We computed density and formation energy with PET-OMat-S in UPET 0.3.1 for 10 crystals that contain nitrogen, and the table gives the results. The mean atomic mass simply comes from the formula and is not an output of the calculations.

```
crystal,structure,density (g/cm³),formation energy (eV/atom),mean atomic mass (u)
AlB3AsN3,Cm,3.4,-0.52,22.04
Ti2CN,C2/m,5.1,-1.37,30.44
Ti5CN4,R-3m,5.2,-1.61,30.74
Ti3Nb2C2N3,Imm2,6.3,-1.17,39.55
Ga3As2N5,I-4m2,5.3,0.23,42.90
TaNbVN3,P3,9.2,-1.07,61.14
Sr2N,R-3m,3.5,-0.58,63.08
HfMo2N3,P6_3/mmc,10.7,-0.75,68.74
ZnCd5W2N8,P1,7.5,-0.06,69.20
Hf3CN2,C2/m,13.3,-1.59,95.92
```

Looking at the density, Hf3CN2 sits at the top with 13.3 g/cm³, while AlB3AsN3 is at the bottom with 3.4 g/cm³. If you compare crystals two at a time, the one with the higher mean atomic mass mostly also has the higher density. The tendency does not hold for Sr2N and Ti3Nb2C2N3. The mean atomic mass is 63.08 u for Sr2N and 39.55 u for Ti3Nb2C2N3, while the density is 3.5 g/cm³ and 6.3 g/cm³ respectively, so the density of Sr2N is lower. Density depends on both mass and volume. For Sr2N the heavier atoms are outweighed by the larger volume per atom, 30.0 Å³ compared with 10.4 Å³ for Ti3Nb2C2N3, so Sr2N ends up less dense.